I run PBE calculations in GPAW 26.7.0 for 7 films with (11-20) faces, and the table shows the resulting mean nearest-neighbour distance, band gap and density of states near the Fermi level.

```json
[
  {"crystal": "AlCu(11-20)", "crystal structure": "R-3m", "film": "7.0 Å", "mean nearest-neighbour distance (Å)": 2.5619, "band gap (eV)": 0.0, "DOS within 0.2 eV of the Fermi level (states/eV per atom)": 0.3},
  {"crystal": "ZrMoN2(11-20)", "crystal structure": "P-6m2", "film": "3.7 Å", "mean nearest-neighbour distance (Å)": 2.0428, "band gap (eV)": 0.0, "DOS within 0.2 eV of the Fermi level (states/eV per atom)": 0.7},
  {"crystal": "TaCu(11-20)", "crystal structure": "WC type", "film": "7.0 Å", "mean nearest-neighbour distance (Å)": 2.6067, "band gap (eV)": 0.0, "DOS within 0.2 eV of the Fermi level (states/eV per atom)": 1.0},
  {"crystal": "TaWMo(11-20)", "crystal structure": "P3m1", "film": "11.3 Å", "mean nearest-neighbour distance (Å)": 2.7076, "band gap (eV)": 0.0, "DOS within 0.2 eV of the Fermi level (states/eV per atom)": 0.7},
  {"crystal": "Al(11-20)", "crystal structure": "hcp", "film": "5.7 Å", "mean nearest-neighbour distance (Å)": 2.7229, "band gap (eV)": 0.0, "DOS within 0.2 eV of the Fermi level (states/eV per atom)": 0.5},
  {"crystal": "V3Cr2B10(11-20)", "crystal structure": "–", "film": "8 Å, Cr at the surface", "mean nearest-neighbour distance (Å)": 1.8968, "band gap (eV)": 0.0, "DOS within 0.2 eV of the Fermi level (states/eV per atom)": 0.5},
  {"crystal": "TaNbP2(11-20)", "crystal structure": "P-6m2", "film": "6.6 Å", "mean nearest-neighbour distance (Å)": 2.4831, "band gap (eV)": 0.0, "DOS within 0.2 eV of the Fermi level (states/eV per atom)": 0.6}
]
```

In this table, the mean nearest-neighbour distance does not follow the density of states near the Fermi level in any clear way.